This table collects calculated density, volume per atom and Young's modulus for 18 crystals that contain zinc, obtained with Stillinger-Weber in LAMMPS 22 Jul 2025. Unlike the other columns, the mean atomic mass comes directly from the formula, not from the calculations.

<table>
<tr><th>crystal</th><th>density (g/cm³)</th><th>volume per atom (Å³)</th><th>Young's modulus (GPa)</th><th>mean atomic mass (u)</th></tr>
<tr><td>Zn3CdS4 (P-43m)</td><td>4.3</td><td>21.1</td><td>93.91</td><td>55</td></tr>
<tr><td>Zn4TeS3 (Amm2)</td><td>4.5</td><td>22.2</td><td>92.96</td><td>61</td></tr>
<tr><td>Zn2SeS (R3m)</td><td>4.7</td><td>21.4</td><td>90.50</td><td>60</td></tr>
<tr><td>Zn7HgSeS7 (Pm)</td><td>4.8</td><td>20.9</td><td>76.23</td><td>60</td></tr>
<tr><td>Zn7CdTeSe3S4 (Pm)</td><td>4.9</td><td>22.7</td><td>92.22</td><td>66</td></tr>
<tr><td>Zn6Cd2Te2SeS5 (Cmm2)</td><td>4.9</td><td>23.6</td><td>90.52</td><td>69</td></tr>
<tr><td>Zn4CdHgS6 (Pm)</td><td>4.9</td><td>21.5</td><td>84.09</td><td>64</td></tr>
<tr><td>Zn5Te2SeS2 (C222_1)</td><td>5.0</td><td>24.0</td><td>81.83</td><td>73</td></tr>
<tr><td>ZnCd2TeS2 (Imm2)</td><td>5.1</td><td>25.9</td><td>84.25</td><td>80</td></tr>
<tr><td>Zn6TeSe5 (R3)</td><td>5.3</td><td>23.8</td><td>83.17</td><td>76</td></tr>
<tr><td>Zn4TeSe3 (R3m)</td><td>5.3</td><td>24.3</td><td>83.90</td><td>78</td></tr>
<tr><td>Zn6Te5S (Cm)</td><td>5.5</td><td>26.8</td><td>67.77</td><td>89</td></tr>
<tr><td>Zn3CdTe2Se2 (P-4m2)</td><td>5.6</td><td>26.7</td><td>66.99</td><td>90</td></tr>
<tr><td>Zn3Hg2SeS4 (Imm2)</td><td>6.0</td><td>22.4</td><td>62.95</td><td>80</td></tr>
<tr><td>Zn3Hg2Se2S3 (R3m)</td><td>6.2</td><td>22.9</td><td>68.78</td><td>85</td></tr>
<tr><td>ZnCd2Hg3Te6 (P3m1)</td><td>7.0</td><td>32.8</td><td>45.02</td><td>138</td></tr>
<tr><td>ZnHg2Te3 (Cc)</td><td>7.4</td><td>31.8</td><td>43.13</td><td>142</td></tr>
<tr><td>ZnHg3Se4 (Cm)</td><td>7.6</td><td>26.7</td><td>56.12</td><td>123</td></tr>
</table>

The Young's modulus ranges from 43.13 GPa for ZnHg2Te3 to 93.91 GPa for Zn3CdS4. In this table, the density tends to fall as the Young's modulus rises. The tendency does not hold for ZnCd2TeS2 and Zn7HgSeS7. With 84.25 GPa against 76.23 GPa, ZnCd2TeS2 leads in Young's modulus, while its density of 5.1 g/cm³ is higher than the 4.8 g/cm³ of Zn7HgSeS7. For the 7 crystals that contain mercury, the mean Young's modulus comes to 62.33 GPa. The remaining crystals average 84.37 GPa.